I calculated the electronic permittivity and mean nearest-neighbour distance for 6 crystals that contain titanium with PBEsol, using VASP, and list the results below.

```
crystal    structure  electronic relative permittivity  mean nearest-neighbour distance (Å)
TiGeO3          P4mm                              6.38                               1.9055
BaSrTi2O6       I4mm                              6.25                               2.0816
Ba2TiSnO6      Fm-3m                              5.31                               2.1598
TiGeO4          P321                              2.97                               1.7685
TiGeO4        P6_3mc                              2.64                               1.7476
TiGe3O8         P3m1                              2.52                               1.7313
```

Where the mean nearest-neighbour distance is larger, the electronic permittivity tends to be higher too. The tendency does not hold for Ba2TiSnO6 and TiGeO3. Although Ba2TiSnO6 has the larger mean nearest-neighbour distance, 2.1598 Å compared with 1.9055 Å, its electronic permittivity of 5.31 is lower than the 6.38 of TiGeO3. At the top end of mean nearest-neighbour distance is Ba2TiSnO6 with 2.1598 Å. At the bottom end is TiGe3O8 with 1.7313 Å.